Below, the lattice parameter c, maximum atomic spin moment and lattice parameter b are listed for 6 crystals of space group Ibam that contain ruthenium. These values were obtained from calculations with PBE+U in VASP. Unlike the other columns, the mean atomic mass follows from the formula and not from the calculations.

| crystal | c (Å) | max. spin moment of an atom (μB) | b (Å) | mean atomic mass (u) |
|---|---|---|---|---|
| Gd2Ru3Ge5 | 5.814 | 6.91 | 12.528 | 98.09 |
| Eu2Ga5Ru3 | 5.923 | 6.69 | 12.951 | 95.57 |
| Eu2Mn2RuGe5 | 6.005 | 6.71 | 12.561 | 87.80 |
| Gd2Ru3Si5 | 5.646 | 6.90 | 12.160 | 75.81 |
| Eu2Cu2RuP4 | 5.830 | 6.70 | 11.856 | 72.89 |
| Eu2Ru3Si3Ge2 | 5.752 | 6.66 | 12.354 | 83.66 |

A tendency can be seen for the mean atomic mass to be higher where the lattice parameter b is larger. An exception is seen with Eu2Ga5Ru3 and Gd2Ru3Ge5: Eu2Ga5Ru3 has the larger lattice parameter b (12.951 Å against 12.528 Å), yet its mean atomic mass (95.57 u) is lower than that of Gd2Ru3Ge5 (98.09 u). The lattice parameter b is largest for Eu2Ga5Ru3 (12.951 Å) and smallest for Eu2Cu2RuP4 (11.856 Å).